**Crystals that contain oxygen: net spin moment per atom, density of states near the Fermi level and degree of spin polarisation near the Fermi level**

Calculations with PBE in the unnamed code supply the net spin moment per atom, density of states near the Fermi level and degree of spin polarisation near the Fermi level of the 17 crystals that contain oxygen shown below. The values of mean atomic mass are taken from the formula of each crystal and were not calculated.

| crystal | structure | net moment per atom (μB) | mean atomic mass (u) | DOS within 0.2 eV of the Fermi level (states/eV per atom) | degree of spin polarisation (%) |
|---|---|---|---|---|---|
| FeO | P4_2/mmc | 1.046 | 35.9 | 0.868 | 69.67 |
| Al2TlCuO4 | P-6m2 | 0.021 | 48.2 | 0.162 | 43.31 |
| Be3CuO4 | Amm2 | 0.124 | 19.3 | 0.310 | 78.74 |
| Mg2ZnCuO4 | Amm2 | 0.125 | 30.2 | 0.467 | 93.17 |
| ZrTi2PbO6 | P4/mmm | 0.136 | 49.0 | 0.629 | 40.26 |
| SrMgVO4 | I4mm | 0.122 | 32.4 | 0.331 | 83.92 |
| MgCuO2 | Pmn2_1 | 0.218 | 30.0 | 0.667 | 62.27 |
| Ba2VSbO6 | P4/mmm | 0.139 | 54.3 | 0.274 | 80.37 |
| Sr2TiRuO6 | I4/m | 0.200 | 42.0 | 0.244 | 82.68 |
| MnCrO4 | Cmmm | 0.162 | 28.5 | 0.304 | 77.90 |
| VAl2BiO6 | R3 | 0.200 | 41.0 | 0.538 | 100.00 |
| FeNiPd2O4 | C2/m | 0.245 | 48.9 | 0.685 | 24.23 |
| FeO | rock salt | 2.000 | 35.9 | 0.670 | 99.43 |
| LiCo2O4 | P2/m | 0.143 | 27.0 | 0.553 | 89.38 |
| TiRuPb2O6 | Pmm2 | 0.099 | 65.9 | 0.362 | 21.43 |
| BaHfFe2O6 | P4/mmm | 0.544 | 52.4 | 0.588 | 64.70 |
| TiTaO4 | Cmmm | 0.125 | 48.8 | 0.518 | 59.32 |

Crystals with a higher density of states near the Fermi level tend, on the whole, to have a larger net spin moment per atom as well. Compare Mg2ZnCuO4 and Sr2TiRuO6: the density of states near the Fermi level is higher for Mg2ZnCuO4 (0.467 states/eV per atom against 0.244 states/eV per atom), whereas the net spin moment per atom of Mg2ZnCuO4 is smaller (0.125 μB against 0.200 μB). This does not follow the tendency.

Another departure concerns TiTaO4 and MnCrO4. Although TiTaO4 possesses the higher density of states near the Fermi level of the two, 0.518 states/eV per atom as opposed to 0.304 states/eV per atom, its net spin moment per atom of 0.125 μB is smaller than that of MnCrO4, which is 0.162 μB. Taking separately the 4 crystals that contain iron, one obtains a mean net spin moment per atom of 0.959 μB. The remaining crystals give 0.140 μB. At the upper end of the range in net spin moment per atom stands FeO (rock salt), with 2.000 μB. At the lower end stands Al2TlCuO4, with 0.021 μB. With respect to density of states near the Fermi level, MgCuO2 and FeO (rock salt) are almost alike, at 0.667 states/eV per atom and 0.670 states/eV per atom. With respect to net spin moment per atom, they are not: 0.218 μB against 2.000 μB.